# Table of formation energy, effective hole mass and effective electron mass for crystals that contain zinc

Below are the formation energy, effective hole mass and effective electron mass of 8 crystals that contain zinc, all computed with HSE06 using VASP 6.6.1.

| crystal | formation energy (eV/atom) | hole mass (mₑ) | electron mass (mₑ) |
|---|---|---|---|
| ZnAlSbSe (R3m) | -0.552 | 0.23 | 0.141 |
| ZnHgSeS (P3m1) | -0.554 | 0.27 | 0.103 |
| Zn3HgSe4 (P-4m2) | -0.718 | 0.26 | 0.105 |
| ZnIn2SeS3 (Cm) | -0.740 | 0.47 | 0.193 |
| MgZn3Se4 (P-4m2) | -0.999 | 0.35 | 0.149 |
| MgZn2CdS4 (I-42m) | -1.030 | 0.48 | 0.212 |
| Mg2ZnCdSe4 (I-42m) | -1.109 | 0.40 | 0.167 |
| MgZnSe2 (Pmc2_1) | -1.134 | 0.44 | 0.172 |

Effective hole mass and formation energy mostly run opposite: a larger effective hole mass usually comes with a lower formation energy. ZnIn2SeS3 and Mg2ZnCdSe4 are an exception. With 0.47 mₑ against 0.40 mₑ, ZnIn2SeS3 has the larger effective hole mass, yet its formation energy of -0.740 eV/atom is higher than the -1.109 eV/atom of Mg2ZnCdSe4. Likewise, MgZn2CdS4 has a larger effective hole mass than MgZnSe2 (0.48 mₑ against 0.44 mₑ), yet its formation energy is higher, at -1.030 eV/atom against -1.134 eV/atom. Crystals that contain magnesium (4 in the table) average -1.068 eV/atom in formation energy, the rest -0.641 eV/atom.